**Elastic constant C13 and elastic constant C11 of crystals of four elements**

For 15 crystals of four elements, the table gives the elastic constant C13 and elastic constant C11 as calculated in MACE at the MACE-MPA-0 level.

```json
[
  {"crystal": "InB5Sb4P2 (P3m1)", "C13 (GPa)": 74.35, "C11 (GPa)": 171.34},
  {"crystal": "Zr3Al3Cu2Pt (P-62m)", "C13 (GPa)": 95.67, "C11 (GPa)": 172.70},
  {"crystal": "TaVWSi6 (I4mm)", "C13 (GPa)": 120.07, "C11 (GPa)": 346.83},
  {"crystal": "GeSnPbC (P3m1)", "C13 (GPa)": 44.48, "C11 (GPa)": 96.01},
  {"crystal": "Nb3Ga2Fe3C2 (P-4m2)", "C13 (GPa)": 131.07, "C11 (GPa)": 321.05},
  {"crystal": "Sc2TiBiO6 (R3)", "C13 (GPa)": 91.30, "C11 (GPa)": 225.70},
  {"crystal": "Na2TiMoO6 (P4/mmm)", "C13 (GPa)": 79.86, "C11 (GPa)": 366.62},
  {"crystal": "Si4Ge4PbC (R3m)", "C13 (GPa)": -81.29, "C11 (GPa)": 71.61},
  {"crystal": "RbLaHf2O6 (P4/mmm)", "C13 (GPa)": 102.82, "C11 (GPa)": 304.15},
  {"crystal": "Ta2Mo2CN (I-4m2)", "C13 (GPa)": 201.05, "C11 (GPa)": 462.50},
  {"crystal": "Sc4ZnCdO8 (R3m)", "C13 (GPa)": 59.05, "C11 (GPa)": 242.76},
  {"crystal": "Mg2ZnHgS4 (I-42m)", "C13 (GPa)": 49.50, "C11 (GPa)": 73.99},
  {"crystal": "Al6GaAs6P (R3m)", "C13 (GPa)": 51.03, "C11 (GPa)": 142.08},
  {"crystal": "ScGaCu2O4 (P-3m1)", "C13 (GPa)": 89.39, "C11 (GPa)": 184.91},
  {"crystal": "YAlOs3Si (P6_3/mmc)", "C13 (GPa)": 154.78, "C11 (GPa)": 270.83}
]
```

Compared pair by pair, the crystal whose elastic constant C13 is higher usually has the higher elastic constant C11 too. YAlOs3Si and Na2TiMoO6 run counter to this tendency. The elastic constant C13 of YAlOs3Si (154.78 GPa) exceeds that of Na2TiMoO6 (79.86 GPa), whereas the elastic constant C11 of YAlOs3Si (270.83 GPa) is lower than that of Na2TiMoO6 (366.62 GPa).